You'll find 9 point defects in crystals that contain thallium listed below together with their defect formation energy, outward shift of the neighbours and maximum shift of a host atom, each calculated with PET-MAD-S 1.6 using UPET.

```
crystal,crystal structure,defect,defect formation energy (eV),mean outward shift of neighbours (Å),max. shift of a host atom (Å)
Cr2Tl,I4/mmm,"Tl-on-Cr antisite, cell of 27 atoms",3.13,0.3,0.3
TlPd5As,P4/mmm,"Tl-on-Pd antisite (12-fold site), cell of 28 atoms",1.66,0.0,0.1
TlBiSe2,R-3m,"Bi-on-Tl antisite, cell of 28 atoms",1.53,-0.2,0.2
TlAuP2,R3m,"Au-on-P antisite (next to 1 Au and 3 Tl), cell of 28 atoms",-0.28,0.2,0.5
InTlTe2,I4/mcm,"In-on-Tl antisite, cell of 32 atoms",0.47,0.0,0.0
Tl3SbS3,R3m,"Tl vacancy, cell of 27 atoms",1.32,0.1,0.3
GaTlSeS,–,"Tl-on-Ga antisite, sheet, cell of 36 atoms",-0.03,0.5,1.4
TlBi2,P6/mmm,"Bi vacancy, cell of 35 atoms",0.28,0.0,0.2
RbTlTe,Pnma,"Tl-on-Rb antisite, cell of 24 atoms",1.53,0.0,0.1
```

- The Tl-on-Ga antisite in GaTlSeS has the largest outward shift of the neighbours in the table, at 0.5 Å, and the Bi-on-Tl antisite in TlBiSe2 the smallest, at -0.2 Å.
- If you compare two crystals, the one with the larger maximum shift of a host atom usually has the larger outward shift of the neighbours as well.
- Take the Bi-on-Tl antisite in TlBiSe2 and the In-on-Tl antisite in InTlTe2, which do not fit: the maximum shift of a host atom of the Bi-on-Tl antisite in TlBiSe2 is larger (0.2 Å, against 0.0 Å for the In-on-Tl antisite in InTlTe2), whilst its outward shift of the neighbours is smaller (-0.2 Å, against 0.0 Å).

The defects are all neutral, and their energies refer to atoms exchanged with the pure elements.